This brief covers 18 crystals of three elements. Their elastic constant C33, mean nearest-neighbour distance, elastic constant C44 and bulk modulus were calculated with SevenNet-l3i5, run in SevenNet 0.13.0.

\begin{tabular}{lrrrr}
\hline
crystal & C33 (GPa) & mean nearest-neighbour distance (Å) & C44 (GPa) & bulk modulus (GPa) \\
\hline
MgSnAs2 (R3m) & 64.30 & 2.6142 & 10.77 & 42.74 \\
GaInSb2 (R-3m) & 63.52 & 2.9364 & 20.90 & 48.51 \\
Mg3CuS4 (P-6m2) & 94.57 & 2.4499 & 23.19 & 61.18 \\
SrMg2N2 (P4mm) & 127.53 & 2.1837 & 1.96 & 68.35 \\
YHF2 (P4/mmm) & 162.15 & 2.1626 & 3.98 & 74.05 \\
Zn2SeS (P4/mmm) & 111.17 & 2.6192 & 40.90 & 79.42 \\
Li8GeO6 (R-3) & 165.78 & 1.9356 & 71.51 & 94.51 \\
Al2SnC2 (P-3m1) & 155.32 & 2.1765 & 4.32 & 98.42 \\
Sr2Fe2O5 (P4/mmm) & 199.41 & 2.0883 & 38.50 & 113.84 \\
Ca2Ti2O5 (P4/mmm) & 153.46 & 2.1057 & 41.64 & 129.25 \\
MnSbO3 (P6\_3/mmc) & 188.98 & 2.0546 & 68.46 & 135.82 \\
Sc2Zn3O6 (R3m) & 233.65 & 2.0051 & 43.94 & 141.36 \\
Mg3ZnO4 (R-3m) & 283.29 & 2.1280 & 68.18 & 146.90 \\
Si5SnC6 (P31m) & 423.20 & 1.9114 & 101.76 & 198.21 \\
FeCo2Ni (I4/mmm) & 312.75 & 2.4495 & 151.34 & 205.04 \\
AlGaO3 (R-3) & 378.15 & 1.8993 & 86.33 & 211.56 \\
Ti3C2N (I4/mmm) & 464.64 & 2.1469 & 156.71 & 249.49 \\
ZrNbN2 (P-6) & 514.60 & 2.1769 & 112.01 & 257.56 \\
\hline
\end{tabular}

Where the elastic constant C33 is higher, the bulk modulus is mostly higher too. Compare Li8GeO6 with Ca2Ti2O5: the elastic constant C33 is 165.78 GPa against 153.46 GPa, so higher for Li8GeO6, while the bulk modulus of Li8GeO6 is lower, 94.51 GPa against 129.25 GPa. ZrNbN2 has the highest elastic constant C33 (514.60 GPa), while GaInSb2 has the lowest elastic constant C33 (63.52 GPa). The mean elastic constant C33 is 368.92 GPa over the 3 crystals that contain nitrogen and 199.31 GPa over the remainder.